## Calculated elastic constant C11, bulk modulus, Poisson's ratio and longitudinal speed of sound of crystals of space group P3m1

Here we compare 8 crystals of space group P3m1 in terms of their elastic constant C11, bulk modulus, Poisson's ratio and longitudinal speed of sound. The values were computed with Stillinger-Weber, using LAMMPS. Whether every crystal listed here can be made is not something these calculations can answer, and some are known only on paper.

| crystal | C11 (GPa) | bulk modulus (GPa) | Poisson's ratio | longitudinal speed of sound (km/s) |
|---|---|---|---|---|
| Zn2CdHgS4 | 133.8 | 82.7 | 0.3234 | 4.9 |
| Cd8TeSe3S4 | 100.9 | 55.6 | 0.2516 | 4.3 |
| Zn5HgTe3Se3 | 111.5 | 68.4 | 0.3300 | 4.1 |
| Cd6TeSe4S | 90.8 | 51.8 | 0.2621 | 4.0 |
| Zn4Hg4Te5S3 | 86.7 | 62.4 | 0.3613 | 3.6 |
| Hg4Se3S | 83.8 | 55.4 | 0.3389 | 3.2 |
| ZnHg2Te3 | 73.8 | 46.4 | 0.3441 | 3.0 |
| Hg6Te2Se3S | 70.5 | 49.0 | 0.3473 | 3.0 |

The Poisson's ratio is highest for Zn4Hg4Te5S3 (0.3613) and lowest for Cd8TeSe3S4 (0.2516). The longitudinal speed of sound and the Poisson's ratio broadly run against each other: where the longitudinal speed of sound is higher, the Poisson's ratio is usually lower. The tendency breaks down for Zn4Hg4Te5S3 and ZnHg2Te3: Zn4Hg4Te5S3 has the higher longitudinal speed of sound of the two (3.6 km/s against 3.0 km/s), yet its Poisson's ratio (0.3613) is higher than that of ZnHg2Te3 (0.3441).